For each of 17 crystals of space group P3m1, elastic constant C44, mean nearest-neighbour distance, Debye temperature and bulk modulus are given. These were obtained with PET-OMat-S, run in UPET 0.3.1.

| crystal | C44 (GPa) | mean nearest-neighbour distance (Å) | elastic Debye temperature (K) | bulk modulus (GPa) |
|---|---|---|---|---|
| CdSnSb2 | 11.35 | 2.8453 | 152.1 | 35.33 |
| ZnCd7Te8 | 11.72 | 2.8317 | 158.3 | 34.38 |
| Cd2TeS | 11.39 | 2.6481 | 173.5 | 41.56 |
| NiAuSn2 | 40.93 | 2.6353 | 210.6 | 89.19 |
| VGaSnC | 32.59 | 2.0987 | 295.5 | 89.64 |
| TaCrN2 | 31.69 | 1.9469 | 322.6 | 202.91 |
| NiPd | 61.69 | 2.5556 | 357.3 | 177.47 |
| Al3SbAsP | 31.60 | 2.4683 | 359.8 | 62.80 |
| AlInP2 | 32.83 | 2.4299 | 375.6 | 68.86 |
| Co2NiPt | 67.64 | 2.4906 | 388.7 | 207.73 |
| HfTaNbN3 | 160.38 | 2.2127 | 391.7 | 289.12 |
| NiRhRu | 107.48 | 2.5890 | 474.1 | 239.03 |
| ZrHf2MoN4 | 112.24 | 2.2520 | 492.0 | 240.63 |
| HfSi2C3 | 30.31 | 1.9446 | 504.7 | 172.38 |
| CrW3CN3 | 122.42 | 2.1465 | 546.6 | 340.81 |
| Cr3Al2WC2 | 110.60 | 2.1618 | 562.0 | 176.26 |
| Cr2WMoN4 | 176.19 | 2.0844 | 685.6 | 286.55 |

A tendency is seen: as the bulk modulus rises, the elastic constant C44 mostly rises with it. The trend is not followed by TaCrN2 and NiAuSn2. The bulk modulus of TaCrN2 is higher (202.91 GPa, against 89.19 GPa for NiAuSn2), while the elastic constant C44 of TaCrN2, at 31.69 GPa, is lower than the 40.93 GPa of NiAuSn2.